Ran 13 films with (101) faces in VASP with PBE. The table lists the resulting density of states near the Fermi level and mean nearest-neighbour distance.

```
crystal       crystal structure                    film  DOS within 0.2 eV of the Fermi level (states/eV per atom)  mean nearest-neighbour distance (Å)
TiSb2(101)               I4/mcm                   4.4 Å                                                        1.0                                 2.79
ZnIn2(101)               I4/mcm                   4.4 Å                                                        0.6                                 2.83
NiCuRu2(101)                  –  8 Å, Cu at the surface                                                        1.3                                 2.48
CuO(101)                      –  10 Å, O at the surface                                                        0.6                                 1.90
MgZnPd2(101)                  –  9 Å, Mg at the surface                                                        0.3                                 2.63
Sn(101)                I4_1/amd                  11.3 Å                                                        0.5                                 2.98
FeNi(101)                P4/mmm                   6.2 Å                                                        0.9                                 2.48
Ta2Si(101)               I4/mcm                   9.8 Å                                                        0.8                                 2.59
CoSn2(101)               I4/mcm                  10.4 Å                                                        0.8                                 2.64
LaRu2P2(101)             I4/mmm                  11.4 Å                                                        0.7                                 2.47
Ta2Ni(101)               I4/mcm                   5.8 Å                                                        1.2                                 2.54
PdPt(101)                P4/mmm                   6.8 Å                                                        2.2                                 2.74
Al2Cu(101)               I4/mcm                   7.6 Å                                                        0.4                                 2.51
```

Largest value of density of states near the Fermi level is for PdPt(101) (2.2 states/eV per atom). Smallest is for MgZnPd2(101) (0.3 states/eV per atom). Checked density of states near the Fermi level against mean nearest-neighbour distance. No clear relation in this set.